The table covers 10 point defects in crystals that contain rubidium. For each one it lists the defect formation energy and maximum gap near the Fermi level, as calculated in the unnamed plane-wave code with PBEsol.

```
crystal    crystal structure                                     defect  defect formation energy (eV)  max. gap near the Fermi level (eV)
Rb4VGaF12              P-3m1          Rb interstitial, cell of 37 atoms                          -2.4                                1.19
RbGaSbH                 P3m1          Ne interstitial, cell of 37 atoms                           0.7                                0.72
RbTlTe                  Pnma        Tl-on-Rb antisite, cell of 24 atoms                           1.4                                1.13
ThRbCuS3                Cmcm               Cu vacancy, cell of 35 atoms                           1.6                                2.10
Rb2IBrO6                 R3m           I interstitial, cell of 31 atoms                           1.8                                1.05
RbInS2                I4/mcm                S vacancy, cell of 31 atoms                           2.4                                1.51
RbCaF3      cubic perovskite                F vacancy, cell of 39 atoms                           6.4                                5.14
RbBF4                   Cmcm  F vacancy (site 2 of 2), cell of 35 atoms                           6.5                                5.15
RbKAl2F8                Cmmm  F vacancy (site 1 of 3), cell of 23 atoms                           6.6                                4.95
RbLaS2                  R-3m               La vacancy, cell of 27 atoms                          10.2                                2.63
```

In most cases, going to a crystal with a higher defect formation energy also brings a larger maximum gap near the Fermi level. The I interstitial in Rb2IBrO6 and the Rb interstitial in Rb4VGaF12 run against this: the I interstitial in Rb2IBrO6 has the higher defect formation energy (1.8 eV against -2.4 eV), yet its maximum gap near the Fermi level is smaller (1.05 eV against 1.19 eV). Here is a further case. Compare the La vacancy in RbLaS2, whose defect formation energy is 10.2 eV, with the F vacancy in RbCaF3, whose defect formation energy is 6.4 eV. Although the La vacancy in RbLaS2 has the higher defect formation energy, its maximum gap near the Fermi level of 2.63 eV is smaller than the 5.14 eV found for the F vacancy in RbCaF3. Of all the crystals listed, the La vacancy in RbLaS2 has the highest defect formation energy (10.2 eV) and the Rb interstitial in Rb4VGaF12 the lowest (-2.4 eV). For the defects, two conventions apply: they are neutral, and their energies are for exchange of atoms with the pure elements.